Longitudinal speed of sound, mean nearest-neighbour distance and Debye temperature for a set of crystals that contain oxygen

For 10 crystals that contain oxygen I computed the longitudinal speed of sound, mean nearest-neighbour distance and Debye temperature with PET-OMAD-S in UPET, and the results are collected in the table below.

\begin{tabular}{lrrrr}
\hline
crystal & structure & longitudinal speed of sound (km/s) & mean nearest-neighbour distance (Å) & elastic Debye temperature (K) \\
\hline
GaHO2 & Pmn2\_1 & 7.30 & 1.380 & 717 \\
LiNbO2 & P6\_3/mmc & 7.12 & 2.109 & 667 \\
AlGa3O6 & R3 & 7.82 & 1.908 & 666 \\
W2MoO9 & Cmmm & 7.52 & 1.901 & 588 \\
Li2ZrMoO6 & R3 & 6.35 & 1.934 & 561 \\
LiTaO3 & R3c & 5.75 & 1.944 & 520 \\
NaNbO3 & R-3 & 5.56 & 1.989 & 427 \\
MgZn3O4 & Cm & 6.15 & 1.969 & 417 \\
PdO & P4\_2/mmc & 5.07 & 2.023 & 296 \\
K2O & antifluorite & 4.38 & 2.742 & 271 \\
\hline
\end{tabular}

- The mean nearest-neighbour distance spans from 1.380 Å for GaHO2 up to 2.742 Å for K2O.
- The mean nearest-neighbour distance and the longitudinal speed of sound broadly run against each other here: where the first is larger, the second is usually lower.
- This does not hold for LiNbO2 and LiTaO3: the mean nearest-neighbour distance of LiNbO2 is larger (2.109 Å compared with 1.944 Å), but its longitudinal speed of sound is higher, 7.12 km/s against 5.75 km/s.
- For AlGa3O6 and LiTaO3 the mean nearest-neighbour distance is practically the same (1.908 Å and 1.944 Å), whereas the longitudinal speed of sound comes out at 7.82 km/s and 5.75 km/s respectively.